## Computed densities of states near the Fermi level in a set of crystals that contain silicon

This table holds calculated densities of states near the Fermi level for 12 crystals that contain silicon. The method was PBE, and the program CP2K. Structural relaxation had been carried out earlier with LDA, not with the method of these calculations. The mean atomic mass in the table is not a result of the calculations. It follows directly from the chemical formula.

| crystal | structure | mean atomic mass (u) | DOS within 0.2 eV of the Fermi level (states/eV per atom) |
|---|---|---|---|
| CeFe2Si2 | I4/mmm | 61.60 | 1.30 |
| NiPdSiGe | Pmc2_1 | 66.46 | 0.25 |
| WMoSi4 | C2/m | 65.36 | 0.08 |
| ZrWSiN | R3m | 79.29 | 0.59 |
| HfSi | Pnma | 103.29 | 0.22 |
| Mg2PtSi | P6_3/mmc | 67.94 | 0.22 |
| Ni2Si | P6_3/mmc | 48.49 | 0.55 |
| La2SiGe | Pmn2_1 | 94.63 | 0.79 |
| Si4GeC | Imm2 | 32.83 | 0.04 |
| PdIrRuSi6 | P3m1 | 63.14 | 0.35 |
| Ga3Au2Ir2Si3 | Pm | 107.18 | 0.24 |
| NiPt2IrSi4 | Pm | 94.18 | 0.24 |

The highest density of states near the Fermi level in the table is that of CeFe2Si2, at 1.30 states/eV per atom, and the lowest is that of Si4GeC, at 0.04 states/eV per atom. The mean atomic mass does not follow the density of states near the Fermi level in any evident way here.